Calculated values of density and volume per atom for 13 crystals of space group P-6m2 follow. Method: LDA, program: CP2K. Unlike the other columns, mean atomic mass follows directly from the formula.

\begin{tabular}{lrrr}
\hline
crystal & mean atomic mass (u) & density (g/cm³) & volume per atom (Å³) \\
\hline
VBiTe4 & 128.39 & 7.787 & 27.378 \\
ScIn2SbP2 & 76.38 & 4.557 & 27.835 \\
AlB5N6 & 13.76 & 2.375 & 9.617 \\
MnBN2 & 23.44 & 3.251 & 11.973 \\
Ti6AlSiC4 & 32.53 & 4.588 & 11.772 \\
ZnSiN2 & 30.37 & 4.503 & 11.198 \\
Sc2CdSnO6 & 41.70 & 5.448 & 12.710 \\
In2TeSe & 109.05 & 5.764 & 31.415 \\
GaTlTeSe & 120.17 & 6.769 & 29.481 \\
Zr2GeO3 & 50.51 & 6.507 & 12.890 \\
Cu2IBr3 & 82.28 & 5.263 & 25.962 \\
KIn9CoNi & 99.18 & 7.347 & 22.414 \\
InS & 73.44 & 4.883 & 24.974 \\
\hline
\end{tabular}

Crystals with a higher mean atomic mass mostly have a higher density as well. ScIn2SbP2 and Sc2CdSnO6 go against this: ScIn2SbP2 has the higher mean atomic mass (76.38 u against 41.70 u), yet its density is lower, 4.557 g/cm³ against 5.448 g/cm³. ScIn2SbP2 is less dense than Sc2CdSnO6 despite its heavier atoms, because each atom takes up more room: 27.835 Å³ compared with 12.710 Å³. With density equal to mean atomic mass over volume per atom, that fully accounts for the result. Another case is Cu2IBr3 against Zr2GeO3. The mean atomic mass is 82.28 u for Cu2IBr3 and 50.51 u for Zr2GeO3, so Cu2IBr3 has the higher mean atomic mass. Its density, however, is lower, at 5.263 g/cm³ compared with 6.507 g/cm³ for Zr2GeO3. The heavier atoms of Cu2IBr3 do not make it denser than Zr2GeO3. Each atom in Cu2IBr3 occupies 25.962 Å³, against 12.890 Å³ in Zr2GeO3, and density is mean atomic mass over volume per atom. VBiTe4 has the highest density in the table, 7.787 g/cm³, and AlB5N6 the lowest, 2.375 g/cm³. The 3 crystals that contain nitrogen have a mean density of 3.376 g/cm³, the others one of 5.891 g/cm³.